The 7 crystals that contain gallium below are listed with their band gap, density and Fermi velocity, computed by LDA in VASP.

| crystal | structure | band gap (eV) | density (g/cm³) | mean Fermi velocity (×10⁵ m/s) |
|---|---|---|---|---|
| Ta2GaMo | Heusler | 0.0 | 13.74 | 2.78 |
| LiGa2Au | Heusler | 0.0 | 9.45 | 10.56 |
| ZnGaNiBi | P3m1 | 0.0 | 9.39 | 8.18 |
| GaSi | CsCl type | 0.0 | 5.09 | 14.52 |
| GaTe | rock salt | 0.0 | 6.88 | 12.31 |
| GaSi | I-4m2 | 0.0 | 5.01 | 11.91 |
| GaCo | CsCl type | 0.0 | 9.60 | 2.73 |

The density is highest for Ta2GaMo and lowest for GaSi (I-4m2), at 13.74 g/cm³ and 5.01 g/cm³ respectively. The table shows a broad inverse relation between Fermi velocity and density: a higher Fermi velocity usually accompanies a lower density. Counter to this, Ta2GaMo combines a higher Fermi velocity than GaCo (2.78 ×10⁵ m/s against 2.73 ×10⁵ m/s) with a higher density (13.74 g/cm³ against 9.60 g/cm³). Ta2GaMo and GaCo have almost the same Fermi velocity (2.78 ×10⁵ m/s and 2.73 ×10⁵ m/s) but clearly different density (13.74 g/cm³ and 9.60 g/cm³).

As a rule, LDA slightly underestimates volumes and so slightly overestimates densities.